Calculations with LAK in VASP 6.6.1 provided the density, mean nearest-neighbour distance and effective electron mass of 9 crystals that contain oxygen, which are summarized in the table below. Unlike the other columns, the mean atomic mass is taken from the formula and not from the calculations.

```
crystal     structure  density (g/cm³)  mean nearest-neighbour distance (Å)  mean atomic mass (u)  electron mass (mₑ)
Zr2SnPb3O9         Cm            7.965                                2.129                  71.1                 0.4
La2O3           P-3m1            6.377                                2.457                  65.2                 1.3
La2LuAlO6        C2/m            7.298                                2.053                  57.6                 1.0
In2O3            R-3c            7.013                                2.151                  55.5                 0.2
ZrHf2SiO8       P-42m            7.886                                1.899                  50.4                 2.4
MgSnO2         P2_1/m            4.314                                2.030                  43.8                 0.7
NbVIn2O8           P2            5.795                                1.919                  41.8                 2.5
Si2GeSnO8        Immm            5.561                                1.826                  31.3                 0.3
TiO2            Fd-3m            1.782                                1.821                  26.6                 1.0
```

For these crystals, knowing the effective electron mass says little about the mean nearest-neighbour distance.